## Hafnium vacancies, calculated maximum gap near the Fermi level and defect formation energy

I calculated the maximum gap near the Fermi level and defect formation energy for 14 hafnium vacancies with r2SCAN, using GPAW 26.7.0, and list the results below.

```
crystal,crystal structure,defect,max. gap near the Fermi level (eV),defect formation energy (eV)
ZrHf2Te2S4,–,"Hf vacancy, sheet, cell of 35 atoms",0.963,6.7
Mg2Hf3O8,P6_3mc,"Hf vacancy, cell of 25 atoms",3.636,14.7
ZrHf2TiO8,I-42m,"Hf vacancy, cell of 23 atoms",3.567,16.4
Hf2GeSnO8,Pmmm,"Hf vacancy (site 2 of 3), cell of 23 atoms",2.094,17.9
HfTiO4,P2_1/m,"Hf vacancy, cell of 23 atoms",1.659,16.7
Hf2N2O,I4/mmm,"Hf vacancy, cell of 24 atoms",2.103,14.6
HfO2,P4_2/nmc,"Hf vacancy, cell of 23 atoms",3.046,16.9
ZrHfO4,I4_1/a,"Hf vacancy, cell of 23 atoms",3.234,17.1
HfGeO4,I4_1/a,"Hf vacancy, cell of 23 atoms",4.096,16.9
Hf2Si3C5,P3m1,"Hf vacancy (site 1 of 2), cell of 29 atoms",1.101,8.2
Hf2SiGeO8,I-4,"Hf vacancy (site 2 of 2), cell of 23 atoms",5.295,19.5
HfSiC2,R3m,"Hf vacancy, cell of 27 atoms",0.427,7.5
HfTiSe4,Pc,"Hf vacancy, cell of 23 atoms",0.474,6.1
ZrHf3O8,P-42m,"Hf vacancy (site 1 of 2), cell of 23 atoms",2.606,16.9
```

- Crystals with a higher defect formation energy mostly have a larger maximum gap near the Fermi level as well.
- The Hf vacancy in Hf2GeSnO8 and the Hf vacancy in Mg2Hf3O8 go against this: the Hf vacancy in Hf2GeSnO8 has the higher defect formation energy of the two (17.9 eV against 14.7 eV), yet its maximum gap near the Fermi level is smaller (2.094 eV against 3.636 eV).
- Although the defect formation energy of the Hf vacancy in HfTiO4 (16.7 eV) is close to that of the Hf vacancy in HfGeO4 (16.9 eV), their values of maximum gap near the Fermi level, 1.659 eV and 4.096 eV, are well separated.
- The 10 crystals that contain oxygen have a mean defect formation energy of 16.8 eV, against 7.1 eV for the others.

Each defect is neutral, and its energy assumes that atoms are exchanged with the pure elements.